Minimum optical phonon frequency, mean nearest-neighbour distance and Young's modulus for a set of crystals of space group P2_1/m

Listed below are 14 crystals of space group P2_1/m together with their minimum optical phonon frequency, mean nearest-neighbour distance and Young's modulus, as calculated in UPET 0.3.1 at the PET-OMat-S level.

```
crystal     min. optical phonon at Γ (cm⁻¹)  mean nearest-neighbour distance (Å)  Young's modulus (GPa)
Ge3P2N2                               −85.8                               2.0087                    111
MgSb2                                  45.0                               2.9570                     35
CoPtB2                                 65.3                               2.0374                    168
Co2NiIr                                93.6                               2.4934                    276
Co2NiPd                                98.5                               2.4806                    217
TiIrSi2                                98.9                               2.4426                    144
NiRuSiGe                              103.4                               2.3819                    182
TiTaCo2Si2                            105.9                               2.3919                    269
Al3CoNi2                              121.0                               2.4735                    183
TiMo2                                 126.5                               2.6986                    167
TiNbCo2Si2                            134.7                               2.3912                    257
Co3NiSi2                              136.7                               2.3102                    257
WMoSi4                                147.9                               2.6051                    383
Ti2BC                                 214.1                               2.0179                    332
```

For the Young's modulus, the extremes are WMoSi4 (383 GPa) and MgSb2 (35 GPa), the former being the highest and the latter the lowest. As a general trend, a crystal with a higher minimum optical phonon frequency tends to have a higher Young's modulus too. The trend does not hold for TiMo2 and Co2NiIr. Although the minimum optical phonon frequency of TiMo2 is higher (126.5 cm⁻¹ against 93.6 cm⁻¹), its Young's modulus of 167 GPa is lower than the 276 GPa of Co2NiIr. In the table, a negative frequency stands for an imaginary one. An imaginary frequency means that the structure is not stable in this form.